### Elastic constant C44 and Young's modulus of crystals that contain carbon

We calculated the elastic constant C44 and Young's modulus of 13 crystals that contain carbon at the PET-OMat-S level with UPET. The values are listed in the table below.

| crystal | structure | C44 (GPa) | Young's modulus (GPa) |
|---|---|---|---|
| TiW2CN2 | P-6m2 | 204.4 | 567 |
| NbW7C8 | Fm-3m | 140.9 | 469 |
| Ta2VC3 | I4/mmm | 154.6 | 464 |
| Ta4Nb3C7 | R-3m | 205.6 | 429 |
| HfNb4C2N3 | R3m | 162.2 | 333 |
| MoSi2C3 | P6_3mc | 68.4 | 248 |
| Hf2V4C5 | R-3m | 121.6 | 242 |
| TaVC2 | P-6m2 | 119.8 | 205 |
| VAlC2 | P6_3mc | 68.5 | 162 |
| TaMnC | I-4m2 | 65.4 | 158 |
| Hf2MoC3 | P6_3mc | 58.8 | 113 |
| La3InC | Pm-3m | 34.1 | 86 |
| GdB3C3 | R3m | 54.2 | 67 |

Ta4Nb3C7 shows the highest elastic constant C44 of all entries, 205.6 GPa. At the other end of the range lies La3InC, with 34.1 GPa. Crystals with a higher elastic constant C44 generally also have a higher Young's modulus, although the trend is not without exceptions. A comparison of Ta4Nb3C7 and NbW7C8 runs against this tendency. Ta4Nb3C7 has the higher elastic constant C44 of the two (205.6 GPa against 140.9 GPa), while its Young's modulus (429 GPa) is lower than that of NbW7C8 (469 GPa). Taking the 3 entries that contain niobium separately, we obtain a mean elastic constant C44 of 169.6 GPa, against 95.0 GPa for the rest of the table.